Here are 12 crystals that contain scandium with their mean nearest-neighbour distance, Debye temperature and Young's modulus. The values were calculated with SevenNet-l3i5, using SevenNet 0.13.0.

| crystal | structure | mean nearest-neighbour distance (Å) | elastic Debye temperature (K) | Young's modulus (GPa) |
|---|---|---|---|---|
| Sc2AlGaO6 | P-6m2 | 1.9551 | 669.51 | 222.68 |
| Sc3AlGa4O12 | R3 | 1.9645 | 592.29 | 199.72 |
| ScTiGa2O6 | R3 | 1.9683 | 522.41 | 161.70 |
| Sc2AlInO6 | R3 | 1.9998 | 605.17 | 208.28 |
| Gd2LuScO6 | P2_1/c | 2.1610 | 416.41 | 180.15 |
| Ba2ScHfO6 | Fm-3m | 2.2700 | 433.57 | 175.85 |
| YSc2In2N5 | P-1 | 2.2895 | 533.93 | 224.88 |
| Sc3ZnO | Pm-3m | 2.3733 | 382.48 | 96.98 |
| MgSc3O | Pm-3m | 2.4283 | 433.05 | 99.55 |
| Y3ScS4 | Pm-3m | 2.7342 | 320.37 | 82.83 |
| ScPd3 | Cu3Au type | 2.8390 | 306.32 | 134.49 |
| YScAl4 | Pmma | 2.8663 | 410.80 | 98.78 |

The mean nearest-neighbour distance ranges from 1.9551 Å for Sc2AlGaO6 up to 2.8663 Å for YScAl4. The Debye temperature and the mean nearest-neighbour distance mostly move in opposite directions here, with a higher Debye temperature usually meaning a smaller mean nearest-neighbour distance. Compare YSc2In2N5 with Gd2LuScO6: the Debye temperature is 533.93 K for YSc2In2N5 and 416.41 K for Gd2LuScO6, so YSc2In2N5 has the higher Debye temperature. Even so, its mean nearest-neighbour distance of 2.2895 Å is larger than the 2.1610 Å of Gd2LuScO6. Another pair that does not fit is YScAl4 and Y3ScS4. Although YScAl4 has the higher Debye temperature, at 410.80 K versus 320.37 K, its mean nearest-neighbour distance is larger: 2.8663 Å against 2.7342 Å for Y3ScS4. A similar Debye temperature does not guarantee a similar mean nearest-neighbour distance. Gd2LuScO6 and YScAl4 sit at 416.41 K and 410.80 K, yet their mean nearest-neighbour distance values are 2.1610 Å and 2.8663 Å.